Calculated volume per atom and maximum atomic spin moment for crystals of three elements

For 10 crystals of three elements, the volume per atom and maximum atomic spin moment were calculated at the PBEsol level in the unnamed code. The results are tabulated below.

```
crystal	volume per atom (Å³)	max. spin moment of an atom (μB)
KCrF3 (I4/mcm)	14.0	3.2
FeNi6Pt (Cmcm)	11.2	2.9
Fe3Co2Pt3 (P-4m2)	12.7	2.8
FeCu3S4 (P-43m)	18.1	2.4
K2NiF4 (I4/mmm)	14.7	1.5
NiAuF6 (R-3)	12.8	1.3
Fe2SiGe (P2_1)	11.5	1.0
LiCu2F5 (Cmcm)	12.0	0.7
Ga2CuO4 (spinel)	10.3	0.6
GaMo4S8 (F-43m)	17.4	0.1
```

The upper end of the maximum atomic spin moment range was 3.2 μB, for KCrF3. The lower end was 0.1 μB, for GaMo4S8. Sorting the entries by volume per atom did not bring any order into the maximum atomic spin moment.